Computed effective electron mass, lattice parameter c, density and effective hole mass across crystals with the wurtzite structure

For 8 crystals with the wurtzite structure, effective electron mass, lattice parameter c, density and effective hole mass were computed with GPAW at the rSCAN level and are collected below.

```
crystal	electron mass (mₑ)	c (Å)	density (g/cm³)	hole mass (mₑ)
GaN	0.176	5.23	5.9	0.419
CdSe	0.094	7.07	5.5	0.261
InP	0.080	6.83	4.7	0.202
GaP	0.188	6.36	4.1	0.275
BN	0.405	4.20	3.5	0.670
AlN	0.311	4.98	3.3	0.706
BP	0.340	5.29	3.0	0.341
AlP	0.321	6.35	2.3	0.458
```

Where the density is higher, the effective electron mass is usually smaller. For GaN and InP, the trend is reversed: 5.9 g/cm³ against 4.7 g/cm³ in density, but 0.176 mₑ against 0.080 mₑ in effective electron mass, so the effective electron mass of GaN is larger. Down the group in the series BN 3.5 g/cm³, AlN 3.3 g/cm³, GaN 5.9 g/cm³, density does not change in one direction throughout.